The following table gives volume per atom, density and Fermi velocity for 19 crystals of two elements. These are calculated values, obtained with the unnamed code at the PBEsol level. The mean atomic mass column comes from the formula alone and involves no calculation.

```
crystal	structure	volume per atom (Å³)	density (g/cm³)	mean atomic mass (u)	mean Fermi velocity (×10⁵ m/s)
TiW3	Fm-3m	15.5	16.04	149.85	5.9
Pd2Mo	Immm	14.5	11.77	102.93	4.6
Cu2O	antifluorite	10.8	7.30	47.70	1.1
VW3	Fm-3m	15.0	16.69	150.62	7.4
AgPd	R-3m	15.5	11.50	107.15	6.7
WMo	CsCl type	15.5	14.99	139.90	6.4
TaPd2	Immm	15.3	14.27	131.26	5.3
Pd3Pt	Cu3Au type	14.6	14.60	128.59	2.8
AlAs	NiAs type	18.0	4.70	50.95	6.4
GaP	WC type	17.0	4.91	50.35	10.6
AlNi3	Cu3Au type	10.9	7.74	50.77	2.4
InP	WC type	21.0	5.75	72.90	8.7
NiSi	P6_3/mmc	14.9	4.82	43.39	7.1
CuPd	R-3m	13.1	10.76	84.98	6.2
TaMo	CsCl type	16.3	14.10	138.45	8.0
W3Mo	Fm-3m	15.6	17.23	161.87	5.6
NiSn	NiAs type	16.8	8.79	88.70	6.9
Ta3Ru	Fm-3m	16.3	16.37	160.98	5.3
AlAs	rock salt	18.0	4.69	50.95	7.6
```

Of the crystals listed, GaP has the highest Fermi velocity (10.6 ×10⁵ m/s) and Cu2O the lowest (1.1 ×10⁵ m/s). A larger volume per atom tends to go with a higher Fermi velocity, although not in every case. Compare Ta3Ru with NiSi: volume per atom 16.3 Å³ against 14.9 Å³, Fermi velocity 5.3 ×10⁵ m/s against 7.1 ×10⁵ m/s. Here the larger volume per atom comes with a lower Fermi velocity, contrary to the tendency.